Values of minimum direct gap and electron affinity for single layers that contain chlorine

Calculations with PBEsol, performed in VASP 6.6.1, provide the minimum direct gap and electron affinity of the 11 single layers that contain chlorine shown below.

```
crystal   minimum direct gap (eV)  electron affinity (eV)
In2PICl2                     0.15                   5.091
Sb2PICl2                     1.09                   4.094
GaClO                        1.32                   6.686
ZnPbCl6                      1.78                   6.142
ZnGeCl6                      2.66                   4.979
SbCl3                        2.82                   4.300
ZnSnCl6                      3.11                   4.775
CaHCl                        3.76                   2.606
ZnSiCl6                      3.85                   3.629
ZnCl2                        4.62                   3.106
LaCl3                        4.82                   3.447
```

Crystals with a larger electron affinity generally have a smaller minimum direct gap. Compared with Sb2PICl2, ZnGeCl6 has a larger electron affinity (4.979 eV versus 4.094 eV) but a larger minimum direct gap (2.66 eV versus 1.09 eV), contrary to the general pattern. Values of the electron affinity extend from 6.686 eV in the case of GaClO to 2.606 eV in the case of CaHCl.